Using UPET with PET-OMat-S, we obtained the bulk modulus, maximum zone-centre phonon frequency without LO shift and transverse speed of sound of 16 crystals of space group C222, listed below.

```
crystal      bulk modulus (GPa)  max. phonon at Γ, no LO shift (cm⁻¹)  transverse speed of sound (km/s)
NiCuSn8                    43.3                                 173.9                             1.539
CuPdSn8                    46.6                                 155.1                             1.445
CuAuSn8                    47.1                                 150.1                             1.167
NiPdSn8                    48.5                                 169.3                             1.588
NiAuSn8                    49.4                                 166.4                             1.396
CoAuSn8                    50.6                                 183.0                             1.588
Zr2TaGe6                  121.8                                 247.3                             3.111
Hf3VSi8                   141.8                                 393.0                             3.612
Hf3NbSi8                  142.9                                 373.1                             3.657
Hf3TaSi8                  146.1                                 374.3                             3.479
TaNb3Si8                  172.3                                 410.4                             4.395
Zr3HfO8                   175.4                                 772.2                             2.862
ZrTaW2Si8                 178.3                                 444.7                             3.788
Ta2NbSi6                  178.4                                 395.0                             4.065
NbW2Si6                   201.3                                 417.3                             4.017
NiCu2Ru3Mo2               233.7                                 239.7                             2.490
```

NiCu2Ru3Mo2 shows the highest bulk modulus in the table, at 233.7 GPa, while NiCuSn8 shows the lowest, at 43.3 GPa. As a general tendency, the maximum zone-centre phonon frequency without LO shift is higher in crystals whose bulk modulus is higher. An exception appears for NiCu2Ru3Mo2 and TaNb3Si8, where NiCu2Ru3Mo2 has the higher bulk modulus (233.7 GPa against 172.3 GPa) but a lower maximum zone-centre phonon frequency without LO shift (239.7 cm⁻¹ against 410.4 cm⁻¹). In the series Hf3VSi8 141.8 GPa, Hf3NbSi8 142.9 GPa, Hf3TaSi8 146.1 GPa, only one element changes, moving down its group, and the bulk modulus increases every time.